The table lists the maximum zone-centre phonon frequency without LO shift, elastic constant C44 and density of 12 crystals that contain cadmium, calculated with SevenNet-0 in SevenNet.

| crystal | structure | max. phonon at Γ, no LO shift (cm⁻¹) | C44 (GPa) | density (g/cm³) |
|---|---|---|---|---|
| Cd2Pd | I4/mcm | 185 | 16.86 | 9.040 |
| CdCo2Si | P4/mmm | 290 | 44.57 | 8.256 |
| V3CdN | Pm-3m | 554 | 45.71 | 7.312 |
| CdSnO3 | R3c | 645 | 64.10 | 7.117 |
| Mn3CdGe2 | P6/mmm | 294 | 55.21 | 7.068 |
| Sc2Cd3O6 | R3m | 527 | 20.38 | 5.314 |
| Ca2ZnCdO4 | P4/mmm | 419 | 60.68 | 5.115 |
| MgZnCd3Te5 | R3m | 252 | 9.78 | 5.113 |
| Zn2CdHgS4 | P3m1 | 297 | 17.29 | 5.096 |
| Cd6TeSeS4 | P3m1 | 265 | 11.63 | 4.923 |
| MgZnCd2Se4 | R3m | 271 | 14.17 | 4.747 |
| Li2CdSnS4 | I-42m | 319 | 19.21 | 3.328 |

Ordered by elastic constant C44, the crystals fall roughly into the same order of maximum zone-centre phonon frequency without LO shift. Compared with Sc2Cd3O6, Mn3CdGe2 has a higher elastic constant C44 (55.21 GPa against 20.38 GPa) but a lower maximum zone-centre phonon frequency without LO shift (294 cm⁻¹ against 527 cm⁻¹), contrary to the trend.